Using GPAW with PBEsol+D3(BJ), we calculated the volume per atom and density of 8 crystals that contain tin, and the results are collected in the table. Unlike the other columns, the mean atomic mass comes directly from the formula, not from calculation.

```
crystal     structure  volume per atom (Å³)  density (g/cm³)  mean atomic mass (u)
Sn2SbI           P3m1                35.825              5.6                   122
SnSb        rock salt                26.978              7.4                   120
Cd3SnTeSe3       P3m1                30.267              5.6                   103
CdSnSe2        P4/mmm                23.180              7.0                    97
ZnSnAs2           R3m                24.130              5.7                    83
SiSn            P-6m2                26.113              4.7                    73
SnC            P6_3mc                15.555              7.0                    65
Si3SnC2          P321                14.204              4.4                    38
```

Sn2SbI has the largest volume per atom in the table, at 35.825 Å³, and Si3SnC2 the smallest, at 14.204 Å³. Across the table, mean atomic mass mostly increases along with volume per atom, so a larger volume per atom tends to mean a higher mean atomic mass. Consider SiSn and CdSnSe2. Although the volume per atom of SiSn is larger (26.113 Å³ against 23.180 Å³), its mean atomic mass is lower: 73 u against 97 u.